## Calculated Poisson's ratio, volume per atom and elastic constant C44 of crystals that contain manganese

Listed below are the Poisson's ratio, volume per atom and elastic constant C44 of 9 crystals that contain manganese. The numbers come from calculations with PET-OMat-S as the method and UPET 0.3.1 as the code. It should be kept in mind that some of these crystals exist only on paper, and calculations like these do not show whether they can be made.

| crystal | Poisson's ratio | volume per atom (Å³) | C44 (GPa) |
|---|---|---|---|
| Mn2SeS (P3m1) | 0.3437 | 24.285 | 16 |
| CaMnZn (P4/nmm) | 0.2689 | 21.548 | 24 |
| MnNiPt (P3m1) | 0.3221 | 13.624 | 46 |
| SrMnNO2 (P4/mmm) | 0.2396 | 12.159 | 56 |
| Mn5Mo3 (P4/mmm) | 0.3421 | 13.049 | 60 |
| Mn3Ru3AsP2 (P-6) | 0.3075 | 13.612 | 79 |
| BaSrMn2O6 (Fm-3m) | 0.2091 | 12.331 | 94 |
| MnCoRhGe (F-43m) | 0.3382 | 13.026 | 94 |
| MnB (I4_1/amd) | 0.2291 | 8.315 | 183 |

As a rule, where the Poisson's ratio is higher, the volume per atom is larger too. Compare Mn5Mo3 with CaMnZn: although Mn5Mo3 has the higher Poisson's ratio, 0.3421 as opposed to 0.2689, its volume per atom (13.049 Å³) is smaller than that of CaMnZn (21.548 Å³).